We calculated formation energy, lattice parameter a and density for 8 crystals with the half-Heusler structure. The method was SevenNet-0+D3(BJ), and the program was SevenNet. No calculation was needed for the mean atomic mass. The formula gives it.

```
crystal  formation energy (eV/atom)  mean atomic mass (u)   a (Å)  density (g/cm³)
TiNiSi                      -0.7423                 44.88  5.5136             5.34
TiPdGe                      -0.6525                 75.64  5.8869             7.39
HfPdGe                      -0.7213                119.18  6.0666            10.64
TiNiSn                      -0.5841                 75.09  5.8727             7.39
LaOF                        -3.8824                 57.97  5.7260             6.15
ZrPdGe                      -0.7524                 90.09  6.1056             7.89
ZrNF                        -2.2948                 41.41  5.1989             5.87
TiNiGe                      -0.6933                 59.73  5.6161             6.72
```

The lattice parameter a and the mean atomic mass tend to rise together. The tendency does not hold for LaOF and TiNiGe. LaOF has a larger lattice parameter a (5.7260 Å vs. 5.6161 Å). Its mean atomic mass is nonetheless lower (57.97 u vs. 59.73 u). The mean lattice parameter a is 6.0197 Å among the 3 crystals that contain palladium. It is 5.5855 Å among the others.